**Calculated minimum optical phonon frequency, Debye temperature and estimated Vickers hardness for crystals of space group Cm**

We calculated minimum optical phonon frequency, Debye temperature and estimated Vickers hardness for 13 crystals of space group Cm with PET-OMat-S+D3(BJ), using UPET, and put the results in the table below.

| crystal | min. optical phonon at Γ (cm⁻¹) | elastic Debye temperature (K) | estimated Vickers hardness (GPa) |
|---|---|---|---|
| Al2Ga5InSb8 | 27 | 239.8 | 3.9 |
| In4BSb3As2 | 33 | 227.9 | 3.8 |
| Al2Ga5InAs8 | 36 | 314.5 | 5.5 |
| Ga3InSbAs3 | 40 | 272.2 | 4.8 |
| AlGa5Sb6 | 41 | 256.4 | 4.5 |
| Ga3SbAsP | 43 | 310.6 | 5.6 |
| In5As4P | 46 | 242.2 | 4.0 |
| Al2InSb2As | 49 | 257.4 | 4.0 |
| Al2Ga5InP8 | 49 | 413.2 | 6.8 |
| Al3In3As2P4 | 51 | 339.5 | 5.3 |
| AlGa2As3 | 56 | 338.6 | 6.0 |
| AlGa5As2P4 | 61 | 393.5 | 7.0 |
| AlGaB2N4 | 188 | 994.2 | 24.5 |

In most cases, a crystal with a higher Debye temperature also has a higher estimated Vickers hardness. It doesn't hold for Al3In3As2P4 compared with Ga3SbAsP. Its Debye temperature is higher (339.5 K against 310.6 K), yet its estimated Vickers hardness, at 5.3 GPa, is lower than that of Ga3SbAsP, at 5.6 GPa. In the series Al2Ga5InP8 413.2 K, Al2Ga5InAs8 314.5 K, Al2Ga5InSb8 239.8 K, one element moves down its group, and Debye temperature decreases every time. The range of Debye temperature runs from 227.9 K for In4BSb3As2 up to 994.2 K for AlGaB2N4. If you split off the 9 crystals that contain arsenic, their average Debye temperature is 299.6 K, compared with 475.9 K for the others.